The table brings together 7 films with (001) faces and their ionisation energy, band gap and electron affinity, every figure the result of a calculation with r2SCAN, run in the unnamed code. Each structure had first been relaxed with PBEsol, a separate method from that used for the calculations themselves.

```
crystal         crystal structure                     film  ionisation energy (eV)  band gap (eV)  electron affinity (eV)
TaInSe2S2(001)             P2_1/c                    6.3 Å                   5.921           1.04                     4.9
SiGe(001)                    C2/c         11.1 Å, H-capped                   4.959           1.35                     3.6
WPbS4(001)                 I4_1/a                   15.5 Å                   6.271           1.02                     5.2
HfTiO4(001)                  C2/m                   14.4 Å                   6.463           3.06                     3.4
HfSe2(001)                 P2_1/c                    6.5 Å                   6.312           1.44                     4.9
ZrS2(001)                  P2_1/c                    9.3 Å                   5.574           1.35                     4.2
Hf2SeO3(001)                    –  10 Å, Se at the surface                   6.924           2.64                     4.3
```

As a loose trend, the electron affinity is smaller in those crystals whose band gap is larger. One pair that breaks the pattern is Hf2SeO3(001) and SiGe(001). Although Hf2SeO3(001) has a larger band gap (2.64 eV, compared with 1.35 eV for SiGe(001)), its electron affinity is larger (4.3 eV, compared with 3.6 eV). The band gap spans the range from 1.02 eV for WPbS4(001) to 3.06 eV for HfTiO4(001).